Here you will find 18 point defects in crystals that contain lanthanum, each with its distance to the site's neighbours, change in volume per atom and maximum gap near the Fermi level. None of these values are measured. They come from PBEsol calculations run in Quantum ESPRESSO.

```
crystal,crystal structure,defect,mean distance to neighbours (Å),change in volume (%),max. gap near the Fermi level (eV)
KLaO2,R-3m,25% Zr,2.1596,-6.48,3.0
LaTeCl,Pnma,25% Br,3.5199,-1.59,0.8
LaYAl2O6,Imm2,"Sc-doped, cell of 40 atoms",2.5928,-1.44,3.8
CaLa2S4,I-42d,"Y-doped, cell of 28 atoms",2.8950,-0.90,1.8
LaAlO3,R-3c,25% Sr,2.6892,-0.27,3.8
LaYO3,P3m1,3.7% N,2.3060,0.15,3.2
SrLaGaO4,I4mm,"Zn-doped, cell of 35 atoms",2.0286,0.28,2.7
LaVO4,I4_1/amd,4.17% N,1.7623,0.54,1.9
La3YO6,P3m1,"N-doped, cell of 30 atoms",2.3479,0.62,2.8
La2TiZnO6,R-3,"Ba-doped, cell of 30 atoms",2.6379,0.70,3.1
LaTa3O9,C2/m,"N-doped, cell of 26 atoms",1.9633,0.79,1.7
La3ScO6,Amm2,8.33% F,2.6873,1.15,3.4
La2ScAlO6,R-3,"Zn-doped, cell of 40 atoms",2.0137,1.28,4.0
La2SeO2,P-3m1,"Sb-doped, cell of 30 atoms",3.2083,1.76,1.3
LaCuSeO,P4/nmm,25% Sr,2.4270,2.79,1.6
KLaTi2O6,Pmm2,"P-doped, cell of 40 atoms",2.2943,4.24,0.6
SrLaAlO4,I4mm,"Pb-doped, cell of 35 atoms",2.2119,6.47,2.2
La2O3,P-3m1,11.1% Si,2.9775,10.93,1.2
```

Within this set, there is no clear link between distance to the site's neighbours and maximum gap near the Fermi level. LaYO3 with 3.7% N and P-doped KLaTi2O6 have nearly the same distance to the site's neighbours (2.3060 Å and 2.2943 Å) but clearly different maximum gaps near the Fermi level: 3.2 eV and 0.6 eV. The largest distance to the site's neighbours here is that of LaTeCl with 25% Br, 3.5199 Å, and the smallest is that of LaVO4 with 4.17% N, 1.7623 Å.